Results for crystals of space group I4/mmm: mean nearest-neighbour distance and elastic constant C12

The table covers 12 crystals of space group I4/mmm. Their mean nearest-neighbour distance and elastic constant C12 were obtained from calculations with PET-OMat-S in UPET.

```
crystal	mean nearest-neighbour distance (Å)	C12 (GPa)
Ta8Pt	2.8474	158.40
MnPd4	2.7128	18.41
ThGa2Ru2	2.6289	138.07
Li3AuCl4	2.5790	42.26
TaNi3	2.5675	201.85
Al4Co2CuRu	2.4756	82.21
Ga2Fe9Si	2.4542	13.52
ScRe5Sn2C2	2.2635	245.35
NbW4C5	2.1728	291.03
Be12Ni	2.1388	60.57
HfV2CN2	2.0509	172.00
Ag2PdH4	1.8667	27.80
```

In the table, Ga2Fe9Si has the lowest elastic constant C12, 13.52 GPa, and NbW4C5 the highest, 291.03 GPa. Elastic constant C12 and mean nearest-neighbour distance show no consistent trend with respect to each other here. Splitting the table into the 3 crystals that contain carbon and the rest gives mean elastic constants C12 of 236.13 GPa and 82.57 GPa.